Calculated change in volume per atom and distance to the site's neighbours of point defects in crystals that contain antimony

The 14 point defects in crystals that contain antimony in the table are listed with their change in volume per atom and distance to the site's neighbours. These were obtained from calculations with SevenNet-l3i5+D3(BJ) in SevenNet 0.13.0.

```
crystal      crystal structure                                                              defect  change in volume (%)  mean distance to neighbours (Å)
BiSbTe2Se                   Pm                                                               25% I                 4.228                             3.46
InSb                  wurtzite                                                            12.5% Te                 0.538                             2.94
Sb2TeSe2                   R3m  Cl-doped, +3% biaxial strain in the (0001) plane, cell of 35 atoms                 0.417                             2.88
Sb4S4I3Br                   Pm                                          As-doped, cell of 24 atoms                 0.381                             2.70
Sb2Te2Se                   R3m                                          Sn-doped, cell of 35 atoms                 0.009                             3.02
SbSeI                     Pnma                                                              25% Pb                -0.091                             3.07
Al2Ga2InSb5                R3m                                          Sn-doped, cell of 40 atoms                -0.096                             2.66
SbI3                       R-3                                          Te-doped, cell of 32 atoms                -0.342                             2.87
Sb2Se3                    Pnma                                          As-doped, cell of 40 atoms                -0.616                             2.72
In6SbAs5                    Pm                                                            8.33% Cd                -0.682                             2.63
SbSI                      Pnma                                          Ge-doped, cell of 24 atoms                -1.353                             2.51
KHgSb                 P6_3/mmc                                                              25% Se                -2.273                             2.83
BiSb3Se6                   R3m                                                             16.7% P                -2.906                             2.71
Ag3SbS3                    R3c                                          Si-doped, cell of 28 atoms                -3.760                             2.16
```

The distance to the site's neighbours ranges from 2.16 Å for Si-doped Ag3SbS3 to 3.46 Å for BiSbTe2Se with 25% I. In most cases, a crystal whose change in volume per atom is larger also has a larger distance to the site's neighbours. As-doped Sb4S4I3Br and Te-doped SbI3 run against this tendency. As-doped Sb4S4I3Br has the larger change in volume per atom, 0.381 % against -0.342 %, but its distance to the site's neighbours, 2.70 Å, is smaller than the 2.87 Å of Te-doped SbI3. Another counterexample: the change in volume per atom is larger for Sn-doped Al2Ga2InSb5 (-0.096 %) than for KHgSb with 25% Se (-2.273 %), whereas the distance to the site's neighbours is smaller for Sn-doped Al2Ga2InSb5 (2.66 Å) than for KHgSb with 25% Se (2.83 Å). The 3 crystals that contain sulfur have a mean distance to the site's neighbours of 2.46 Å. The others have a mean of 2.89 Å.